## The lattice parameter a, formation energy and band gap of crystals with the wurtzite structure

Here we collect calculated values of the lattice parameter a, formation energy and band gap for 9 crystals with the wurtzite structure. Every value comes from r2SCAN calculations run in VASP 6.6.1.

```
crystal   a (Å)  formation energy (eV/atom)  band gap (eV)
CuF      2.7879                       -1.10           0.35
WP       3.0473                        0.17           0.00
BP       3.1878                       -0.48           1.20
BAs      3.3674                       -0.10           1.33
PtS      3.5699                       -0.05           0.00
LiCl     3.8852                       -2.08           6.77
InS      3.9400                       -0.40           0.00
LaTe     4.6549                       -1.22           0.00
BiP      4.8858                        0.25           0.17
```

Of the crystals listed, BiP has the largest lattice parameter a (4.8858 Å) and CuF the smallest (2.7879 Å). Across the table, the band gap does not follow the lattice parameter a in any clear way. The lattice parameter a hardly separates LiCl (3.8852 Å) from InS (3.9400 Å). The band gap, by contrast, does: 6.77 eV against 0.00 eV.